# Crystals that contain oxygen: bulk modulus, Young's modulus, formation energy and longitudinal speed of sound

The table covers 6 crystals that contain oxygen. Its columns give the bulk modulus, Young's modulus, formation energy and longitudinal speed of sound, computed with PBEsol in VASP.

| crystal | bulk modulus (GPa) | Young's modulus (GPa) | formation energy (eV/atom) | longitudinal speed of sound (km/s) |
|---|---|---|---|---|
| Ca3MgO4 (Pm-3m) | 122.56 | 208.5 | -2.91 | 8.35 |
| Si2GeSnO8 (C2/m) | 251.23 | 367.3 | -2.21 | 8.92 |
| Mg2Ga3InO8 (R-3m) | 164.45 | 189.2 | -2.16 | 6.97 |
| ScAl2Ag3O6 (C2/m) | 157.25 | 147.1 | -2.13 | 6.14 |
| PdO (P4_2/mmc) | 183.54 | 101.5 | -0.54 | 5.29 |
| Te8O (C2) | 34.91 | 45.0 | -0.10 | 2.97 |

The highest formation energy belongs to Te8O, with -0.10 eV/atom. The lowest formation energy belongs to Ca3MgO4, with -2.91 eV/atom. Compare the formation energy with the Young's modulus. In most cases the crystal whose formation energy is higher has the lower Young's modulus. Si2GeSnO8 is an exception. Its formation energy is higher than that of Ca3MgO4 (-2.21 eV/atom against -2.91 eV/atom). Yet its Young's modulus is higher: 367.3 GPa against 208.5 GPa.